Effective electron mass and minimum direct gap computed for crystals that contain arsenic

For 9 crystals that contain arsenic we calculated the effective electron mass and minimum direct gap with PBE+D3(BJ), using GPAW 26.7.0, and the results are collected in the table below. We took structures that had already been relaxed with PBEsol. The mean atomic mass listed in the table is taken from the formula rather than from the calculations.

| crystal | structure | electron mass (mₑ) | mean atomic mass (u) | minimum direct gap (eV) |
|---|---|---|---|---|
| KLi2AsO4 | I-42m | 0.554 | 24 | 4.6 |
| KNa2AsO4 | I-42m | 0.457 | 28 | 4.0 |
| Ga4In2AsP5 | Cm | 0.107 | 62 | 0.6 |
| Al3GaSb3As | Cm | 0.065 | 74 | 0.5 |
| Al3As2P | P3m1 | 0.316 | 44 | 2.2 |
| AlGa2As2P | C2 | 0.097 | 58 | 1.3 |
| Al6SbAs2P3 | C2 | 0.285 | 44 | 1.2 |
| Al2SbAs | Pmn2_1 | 0.358 | 63 | 0.9 |
| Ga2InAsP2 | Imm2 | 0.066 | 65 | 0.8 |

On the whole, crystals with a larger effective electron mass tend to have a lower mean atomic mass, although the trend is not without exceptions. Al2SbAs and AlGa2As2P run against this tendency. Although the effective electron mass of Al2SbAs is larger, 0.358 mₑ as against 0.097 mₑ, its mean atomic mass (63 u) is higher than that of AlGa2As2P (58 u). Of all the crystals listed, KLi2AsO4 has the largest effective electron mass (0.554 mₑ) and Al3GaSb3As the smallest (0.065 mₑ).